Below are band gap, effective hole mass and effective electron mass of 10 crystals that contain oxygen. None of the values is measured. They were computed in VASP with HSE06. The geometries are r2SCAN-relaxed. The mean atomic mass is not a calculated result. It follows from the formula.

| crystal | band gap (eV) | hole mass (mₑ) | mean atomic mass (u) | electron mass (mₑ) |
|---|---|---|---|---|
| CaZnC2O6 (R-3) | 6.160 | 2.28 | 23 | 0.970 |
| ZrHf2GeO8 (C2/m) | 4.058 | 1.94 | 54 | 0.615 |
| Pb2SO5 (C2/m) | 4.304 | 1.56 | 66 | 0.582 |
| Pb4TeSO10 (Cm) | 2.858 | 1.50 | 72 | 0.538 |
| Si2GeSnO8 (Pm) | 4.332 | 1.37 | 31 | 0.356 |
| MgGaInO4 (Imma) | 3.913 | 1.32 | 39 | 0.290 |
| Ca3HfTiO7 (I4mm) | 3.251 | 1.31 | 38 | 0.669 |
| V2ZnO6 (C2/m) | 3.579 | 1.21 | 29 | 1.568 |
| Sr2Ca2BiSbO (I4mm) | 1.410 | 0.26 | 86 | 0.213 |
| Ca6Si2SO (C2/m) | 1.170 | 0.25 | 34 | 0.252 |

CaZnC2O6 has the largest effective hole mass in the table: 2.28 mₑ. Ca6Si2SO has the smallest: 0.25 mₑ. The trend is positive. A larger effective hole mass usually comes with a larger band gap. Compare ZrHf2GeO8 with Si2GeSnO8. The effective hole mass of ZrHf2GeO8 is larger, at 1.94 mₑ against 1.37 mₑ. The band gap of ZrHf2GeO8 is smaller, at 4.058 eV against 4.332 eV. This breaks the trend.